We look at 6 crystals that contain vanadium in this table. The columns hold the product of resistivity and mean free path and shear modulus. Every value was calculated with VASP 6.6.1 using PBE.

```
crystal            resistivity × mean free path (×10⁻¹⁶ Ω m²)  shear modulus (GPa)
TaVB4 (Immm)                                             7.70                222.9
TiVC2 (P4/mmm)                                           9.55                201.3
VMn (CsCl type)                                         13.44                121.7
VPd3 (Cu3Au type)                                        8.92                 83.2
VZn3 (Cu3Au type)                                       14.62                 65.5
V3S2 (R32)                                              14.02                 37.8
```

A rough rule holds in this set. A larger product of resistivity and mean free path tends to come with a lower shear modulus. Treat it as a tendency only. Here is a case that breaks the rule. TiVC2 has a product of resistivity and mean free path of 9.55 ×10⁻¹⁶ Ω m², VPd3 one of 8.92 ×10⁻¹⁶ Ω m². So the product of resistivity and mean free path is larger for TiVC2. Its shear modulus is 201.3 GPa, though, and that is higher than 83.2 GPa for VPd3. For TaVB4 the shear modulus is 222.9 GPa. No crystal in the table goes above that. For V3S2 it is 37.8 GPa, and none goes below.